# Results for crystals of space group I4/mmm that contain silicon: density of states near the Fermi level and volume per atom

Below are 14 crystals of space group I4/mmm that contain silicon with their density of states near the Fermi level and volume per atom, as calculated in VASP with AM05.

```
crystal   DOS within 0.2 eV of the Fermi level (states/eV per atom)  volume per atom (Å³)
NbNi2Si2                                                       0.59                12.640
ZrNi2Si2                                                       0.58                13.367
CaNi2Si2                                                       0.57                14.872
YNbSi4                                                         0.57                18.172
ScNbSi4                                                        0.54                17.003
CaPd2Si2                                                       0.53                17.000
HfNi2Si2                                                       0.52                13.168
TaNi2Si2                                                       0.49                12.534
ThRu2Si2                                                       0.49                16.838
ThPd2Si2                                                       0.45                17.375
SiGe2                                                          0.43                17.200
CaCu2Si2                                                       0.30                15.759
CoPt2Si6                                                       0.16                14.560
WSi2                                                           0.08                13.276
```

Sorting by density of states near the Fermi level does not bring the volume per atom into any recognisable order. Looking at the 5 crystals that contain nickel, their density of states near the Fermi level averages 0.55 states/eV per atom. The other crystals average 0.39 states/eV per atom. In terms of density of states near the Fermi level, WSi2 sits at the low end with 0.08 states/eV per atom and NbNi2Si2 at the high end with 0.59 states/eV per atom.